# Computed shear modulus, lattice parameter b and formation energy of crystals of space group P2/m that contain iodine

This page collects 6 crystals of space group P2/m that contain iodine together with their shear modulus, lattice parameter b and formation energy, which we calculated with PET-OMat-S+D3(BJ) using UPET 0.3.1.

<table>
<tr><th>crystal</th><th>shear modulus (GPa)</th><th>b (Å)</th><th>formation energy (eV/atom)</th></tr>
<tr><td>SnPbI4</td><td>6</td><td>4.5140</td><td>-0.89</td></tr>
<tr><td>CaCdI4</td><td>8</td><td>4.3295</td><td>-1.40</td></tr>
<tr><td>K8SnPbI12</td><td>7</td><td>4.5000</td><td>-1.50</td></tr>
<tr><td>MgPb3I8</td><td>7</td><td>4.3998</td><td>-1.04</td></tr>
<tr><td>ScAgI4</td><td>9</td><td>4.1437</td><td>-1.17</td></tr>
<tr><td>MgAlSe2I</td><td>17</td><td>3.7083</td><td>-0.76</td></tr>
</table>

SnPbI4 shows the largest lattice parameter b in this set, 4.5140 Å, and MgAlSe2I the smallest, 3.7083 Å. Sorting the table by lattice parameter b shows the shear modulus mostly falling, so crystals with a larger lattice parameter b usually have a lower shear modulus. Averaged over the 3 crystals that contain lead, the lattice parameter b is 4.4713 Å, compared with 4.0605 Å for the rest.